**Minimum optical phonon frequency, formation energy, Debye temperature and Poisson's ratio for crystals that contain scandium**

19 crystals that contain scandium are listed below with their minimum optical phonon frequency, formation energy, Debye temperature and Poisson's ratio. All values were calculated with SevenNet-l3i5+D3(BJ) in SevenNet.

| crystal | min. optical phonon at Γ (cm⁻¹) | formation energy (eV/atom) | elastic Debye temperature (K) | Poisson's ratio |
|---|---|---|---|---|
| Sc4GaN5 (R-3m) | 81 | -1.73 | 719.40 | 0.2706 |
| ScAl5N6 (R3) | 181 | -1.56 | 788.26 | 0.2842 |
| ScAlCu2O4 (P-3m1) | 57 | -2.18 | 482.48 | 0.3540 |
| ScInO3 (R-3) | 135 | -2.61 | 498.31 | 0.3230 |
| ScAlGa2S6 (R3) | 84 | -1.11 | 351.74 | 0.3629 |
| MgSc2PbO6 (Imm2) | 42 | -2.53 | 474.50 | 0.3065 |
| LuScNi2Sb2 (R3m) | 81 | -0.95 | 277.26 | 0.3471 |
| ScTa2AlO8 (P2) | 104 | -3.08 | 498.20 | 0.3241 |
| ScGaIn4N6 (P3) | 94 | -0.39 | 387.59 | 0.3366 |
| La5ScO9 (R3) | 79 | -3.50 | 289.02 | 0.3505 |
| YScAl2O6 (P-3m1) | 120 | -3.31 | 672.03 | 0.2987 |
| MgScGaO4 (R3m) | 117 | -2.76 | 571.27 | 0.3229 |
| ScGa2InO6 (P-3m1) | 94 | -2.28 | 536.31 | 0.3145 |
| ScAlGa2O6 (R3) | 167 | -2.60 | 646.18 | 0.3051 |
| Sc4GeO8 (C2/m) | 95 | -3.09 | 516.45 | 0.3198 |
| Sc3SbO6 (R3) | 90 | -2.97 | 487.44 | 0.3053 |
| ScInO3 (Cm) | 55 | -2.55 | 388.08 | 0.3704 |
| ScTaO4 (I-4m2) | 113 | -3.20 | 404.85 | 0.3732 |
| Sc3InO6 (R3) | 157 | -3.10 | 561.99 | 0.3188 |

A higher Debye temperature mostly goes with a lower Poisson's ratio in this table. One case against the trend: for MgScGaO4 the Debye temperature is 571.27 K and the Poisson's ratio is 0.3229, for Sc3SbO6 the Debye temperature is 487.44 K and the Poisson's ratio is 0.3053. The higher Debye temperature here comes with the higher Poisson's ratio. Likewise, ScTaO4 has a higher Debye temperature than LuScNi2Sb2 (404.85 K, 277.26 K), and still its Poisson's ratio of 0.3732 is higher than the 0.3471 found for LuScNi2Sb2. The 3 crystals that contain nitrogen have a mean Poisson's ratio of 0.2971, the others one of 0.3311.